### Crystals of space group I-4m2 and their calculated volume per atom, minimum optical phonon frequency and maximum zone-centre phonon frequency without LO shift

Using PET-OMat-S in UPET 0.3.1, we obtain the volume per atom, minimum optical phonon frequency and maximum zone-centre phonon frequency without LO shift of 16 crystals of space group I-4m2. The table below lists the results.

```json
[
  {"crystal": "Ga3As2N5", "volume per atom (Å³)": 13.4, "min. optical phonon at Γ (cm⁻¹)": -250, "max. phonon at Γ, no LO shift (cm⁻¹)": 571.1},
  {"crystal": "LiLaV2O7", "volume per atom (Å³)": 12.2, "min. optical phonon at Γ (cm⁻¹)": -228, "max. phonon at Γ, no LO shift (cm⁻¹)": 946.1},
  {"crystal": "Mo3Ge5Sn2", "volume per atom (Å³)": 24.3, "min. optical phonon at Γ (cm⁻¹)": -113, "max. phonon at Γ, no LO shift (cm⁻¹)": 370.2},
  {"crystal": "SrMgTa2N4", "volume per atom (Å³)": 12.2, "min. optical phonon at Γ (cm⁻¹)": -110, "max. phonon at Γ, no LO shift (cm⁻¹)": 677.8},
  {"crystal": "Cd2HgTe2Se", "volume per atom (Å³)": 34.3, "min. optical phonon at Γ (cm⁻¹)": 27, "max. phonon at Γ, no LO shift (cm⁻¹)": 152.9},
  {"crystal": "Al6GaSb7", "volume per atom (Å³)": 30.2, "min. optical phonon at Γ (cm⁻¹)": 39, "max. phonon at Γ, no LO shift (cm⁻¹)": 329.5},
  {"crystal": "In5As4N", "volume per atom (Å³)": 26.4, "min. optical phonon at Γ (cm⁻¹)": 40, "max. phonon at Γ, no LO shift (cm⁻¹)": 355.9},
  {"crystal": "Mg5TeS4", "volume per atom (Å³)": 25.1, "min. optical phonon at Γ (cm⁻¹)": 50, "max. phonon at Γ, no LO shift (cm⁻¹)": 379.1},
  {"crystal": "Zn4CdO5", "volume per atom (Å³)": 13.2, "min. optical phonon at Γ (cm⁻¹)": 59, "max. phonon at Γ, no LO shift (cm⁻¹)": 507.2},
  {"crystal": "AlGa4As3P2", "volume per atom (Å³)": 22.5, "min. optical phonon at Γ (cm⁻¹)": 61, "max. phonon at Γ, no LO shift (cm⁻¹)": 382.2},
  {"crystal": "TiPtRuSi2", "volume per atom (Å³)": 15.4, "min. optical phonon at Γ (cm⁻¹)": 68, "max. phonon at Γ, no LO shift (cm⁻¹)": 566.0},
  {"crystal": "Ti2W2CN", "volume per atom (Å³)": 12.7, "min. optical phonon at Γ (cm⁻¹)": 79, "max. phonon at Γ, no LO shift (cm⁻¹)": 770.7},
  {"crystal": "Al5In2N7", "volume per atom (Å³)": 12.0, "min. optical phonon at Γ (cm⁻¹)": 84, "max. phonon at Γ, no LO shift (cm⁻¹)": 766.5},
  {"crystal": "CaMgTa2N4", "volume per atom (Å³)": 11.2, "min. optical phonon at Γ (cm⁻¹)": 90, "max. phonon at Γ, no LO shift (cm⁻¹)": 677.4},
  {"crystal": "LaCoAgSi2", "volume per atom (Å³)": 18.0, "min. optical phonon at Γ (cm⁻¹)": 113, "max. phonon at Γ, no LO shift (cm⁻¹)": 337.4},
  {"crystal": "HfSi2C3", "volume per atom (Å³)": 12.3, "min. optical phonon at Γ (cm⁻¹)": 154, "max. phonon at Γ, no LO shift (cm⁻¹)": 787.1}
]
```

The volume per atom is largest for Cd2HgTe2Se, at 34.3 Å³, and smallest for CaMgTa2N4, at 11.2 Å³. On the whole, the maximum zone-centre phonon frequency without LO shift falls as the volume per atom rises, with some exceptions. An exception is HfSi2C3: its volume per atom of 12.3 Å³ is larger than that of CaMgTa2N4 (11.2 Å³), while its maximum zone-centre phonon frequency without LO shift of 787.1 cm⁻¹ is higher than that of CaMgTa2N4 (677.4 cm⁻¹). Mg5TeS4 and LaCoAgSi2 form a further exception: Mg5TeS4 has the larger volume per atom (25.1 Å³ against 18.0 Å³), yet its maximum zone-centre phonon frequency without LO shift of 379.1 cm⁻¹ is higher than the 337.4 cm⁻¹ of LaCoAgSi2. In the table, a negative frequency denotes an imaginary frequency, and an imaginary frequency shows that the structure is not stable in this form. These results say nothing about whether each crystal can actually be synthesised. Some exist only as computed structures.